We look at 10 zinc vacancies in crystals that contain oxygen in this table. The maximum shift of a host atom and outward shift of the neighbours were calculated with PBE, using Quantum ESPRESSO 7.5.

| crystal | crystal structure | defect | max. shift of a host atom (Å) | mean outward shift of neighbours (Å) |
|---|---|---|---|---|
| Zn2SiO4 | I-42d | Zn vacancy, cell of 27 atoms | 0.12 | 0.111 |
| ZnGa2O4 | spinel | Zn vacancy, cell of 27 atoms | 0.12 | 0.118 |
| ZnBeO2 | P3m1 | Zn vacancy, cell of 35 atoms | 0.13 | 0.010 |
| LaZnSbO | P4/nmm | Zn vacancy, cell of 31 atoms | 0.17 | -0.117 |
| MgZn5O6 | Cm | Zn vacancy (site 4 of 5), cell of 23 atoms | 0.20 | 0.174 |
| ZnO | R3m | Zn vacancy, +1% biaxial strain in the (111) plane, cell of 31 atoms | 0.23 | 0.218 |
| MgZn3O4 | Pm | Zn vacancy (site 3 of 3), cell of 31 atoms | 0.24 | 0.220 |
| MgZn7O8 | P3m1 | Zn vacancy (site 6 of 7), cell of 47 atoms | 0.35 | 0.275 |
| MgZn3Cd2O6 | C222 | Zn vacancy (site 2 of 2), cell of 23 atoms | 0.42 | 0.372 |
| MgZn2CdO4 | P3m1 | Zn vacancy (site 4 of 4), cell of 47 atoms | 0.42 | 0.379 |

The largest outward shift of the neighbours belongs to the Zn vacancy in MgZn2CdO4 (0.379 Å). The smallest outward shift of the neighbours belongs to the Zn vacancy in LaZnSbO (-0.117 Å). Compare the outward shift of the neighbours with the maximum shift of a host atom. On the whole, a larger outward shift of the neighbours comes with a larger maximum shift of a host atom.

Take the Zn vacancy in ZnGa2O4 and the Zn vacancy in LaZnSbO. The outward shift of the neighbours of the Zn vacancy in ZnGa2O4 is larger, 0.118 Å against -0.117 Å. But its maximum shift of a host atom is smaller, 0.12 Å against 0.17 Å. Among the crystals that contain magnesium, 5 in all, the mean outward shift of the neighbours is 0.284 Å. Among the others it is 0.068 Å.